# Point defects in crystals that contain ruthenium: distance to the site's neighbours and change in volume per atom

This table holds distance to the site's neighbours and change in volume per atom for 17 point defects in crystals that contain ruthenium. The calculations used SevenNet-l3i5 as implemented in SevenNet.

```
crystal    crystal structure                                                               defect  mean distance to neighbours (Å)  change in volume (%)
Sr2HfRuO6               I4/m                                                              8.33% N                             2.00                 0.364
SrCaRu2O6               Amm2                                            H-doped, cell of 30 atoms                             1.98                 0.235
LaRu3Si2              P6/mmm                                                               25% Ga                             2.53                 1.086
RuGeS                 Pmn2_1                                           Al-doped, cell of 24 atoms                             2.50                -0.267
NiRuSiGe                P2_1                                                             12.5% Au                             2.83                 2.316
Ir3RuO8                 Cmmm                                                              12.5% F                             2.10                 1.221
LaAl2Ru2B             P4/mmm                                           Co-doped, cell of 24 atoms                             2.04                -1.222
Al2Ru                 I4/mmm  Fe-doped, −0.5% biaxial strain in the (001) plane, cell of 27 atoms                             2.77                -0.529
LaRu2            cubic Laves                                           Pt-doped, cell of 24 atoms                             2.86                 0.807
RuSi                   P2_13                                           Tc-doped, cell of 32 atoms                             2.71                -0.119
CoNi4Ru3                P2/m                                           Rh-doped, cell of 32 atoms                             2.62                 1.603
FeNi4Ru3                R-3m                                                             6.25% Co                             2.57                 0.120
AlRu               CsCl type                                           Cd-doped, cell of 32 atoms                             2.71                 1.906
NiRuSi                    Pm                                           Al-doped, cell of 24 atoms                             2.67                 1.158
TaNbCoRu5               Immm                                            V-doped, cell of 32 atoms                             2.68                -1.043
BaRuO3                  R-3m                                            S-doped, cell of 30 atoms                             2.37                 2.331
SrRuO3                  Imma                                            F-doped, cell of 30 atoms                             2.18                 0.781
```

The change in volume per atom is largest for S-doped BaRuO3, with 2.331 %, and smallest for Co-doped LaAl2Ru2B, with -1.222 %. We see no clear link between the change in volume per atom and the distance to the site's neighbours here.